I ran revPBE calculations in SIESTA for 8 crystals of space group P-3m1 that contain tin, and the table collects their lattice parameters a. Mean atomic masses are not from the calculations but from the formulas.

\begin{tabular}{lrr}
\hline
crystal & a (Å) & mean atomic mass (u) \\
\hline
In3CuAu2Sn6 & 4.55 & 126 \\
Ni3CuAu2Sn6 & 4.15 & 112 \\
Ba3HfSn2O9 & 5.98 & 65 \\
Ba3Hf2SnO9 & 5.98 & 69 \\
CuAu2Pt3Sn6 & 4.26 & 146 \\
Si2Sn & 4.11 & 58 \\
Sr3Hf2SnO9 & 5.89 & 59 \\
CuAu2Pd3Sn6 & 4.24 & 124 \\
\hline
\end{tabular}

I looked for a link between lattice parameter a and mean atomic mass here and did not find a clear one. The lattice parameter a hardly separates Ni3CuAu2Sn6 (4.15 Å) from Si2Sn (4.11 Å). The mean atomic mass does: 112 u against 58 u. These calculations say nothing about whether every crystal listed here can actually be made, and some are known only on paper.